**Silver-doped crystals: distance to the site's neighbours, substitution energy and change in volume per atom**

This table gives calculated values of the distance to the site's neighbours, substitution energy and change in volume per atom for 7 silver-doped crystals. The calculations used r2SCAN+rVV10 as implemented in the unnamed plane-wave code.

```
crystal   crystal structure                      defect  mean distance to neighbours (Å)  substitution energy (eV)  change in volume (%)
SnS2              CdI2 type  Ag-doped, cell of 27 atoms                             2.53                      3.01                  -1.5
WO3                  P6/mmm  Ag-doped, cell of 24 atoms                             1.98                     13.57                   0.8
CoPtO2                 R-3m  Ag-doped, cell of 28 atoms                             2.09                      0.82                   1.0
ZrZn2           cubic Laves  Ag-doped, cell of 24 atoms                             2.62                      0.67                   1.0
PtS                  P4_2/m  Ag-doped, cell of 32 atoms                             2.47                      1.05                   1.3
PbTiO3                 P4mm  Ag-doped, cell of 40 atoms                             2.05                     11.81                   1.7
Ni3PtSi4                 Pm  Ag-doped, cell of 32 atoms                             2.59                      2.68                   2.4
```

There is a tendency for the substitution energy to be lower where the distance to the site's neighbours is larger. One counterexample is Ag-doped SnS2, whose distance to the site's neighbours of 2.53 Å is larger than that of Ag-doped CoPtO2 (2.09 Å), although its substitution energy, 3.01 eV, is higher than the 0.82 eV of Ag-doped CoPtO2. On average, the substitution energy is 8.73 eV for the 3 crystals that contain oxygen and 1.85 eV for the rest.

These are neutral defects, and the stated energies correspond to exchanging atoms with the pure elements.